For each of 8 crystals of four elements, the table lists the formation energy, volume per atom and maximum atomic spin moment. These are computed values, obtained with PBE as implemented in VASP.

| crystal | structure | formation energy (eV/atom) | volume per atom (Å³) | max. spin moment of an atom (μB) |
|---|---|---|---|---|
| DyBi2O4F | P4/mmm | −2.114 | 16.0 | 4.8 |
| MgMnC2O6 | R-3 | −1.770 | 10.1 | 4.5 |
| Ba2CaMnP3 | Cmce | −0.908 | 27.8 | 2.9 |
| Na6MnAs3P | P6_3mc | −0.332 | 24.4 | 2.0 |
| HfZn5GaCo6 | P-6m2 | −0.086 | 13.4 | 1.2 |
| Lu12MnFe2Pb2 | I4/mmm | −0.206 | 25.1 | 0.0 |
| Ca2ZnNi2Pb6 | Cmcm | −0.089 | 26.5 | 0.0 |
| La2AlCo2B2 | C2/c | −0.256 | 16.2 | 0.0 |

No crystal in the table exceeds the formation energy of HfZn5GaCo6, which is −0.086 eV/atom, and none falls below that of DyBi2O4F, which is −2.114 eV/atom. If one sorts the crystals by formation energy, the maximum atomic spin moment mostly moves the other way: a higher formation energy tends to come with a smaller maximum atomic spin moment. One exception is HfZn5GaCo6. Its formation energy is higher than that of Lu12MnFe2Pb2 (−0.086 eV/atom against −0.206 eV/atom), and still its maximum atomic spin moment, at 1.2 μB, is larger than that of Lu12MnFe2Pb2, at 0.0 μB. Keep in mind that such calculations cannot tell us whether every one of these crystals can actually be made. Some are known only on paper.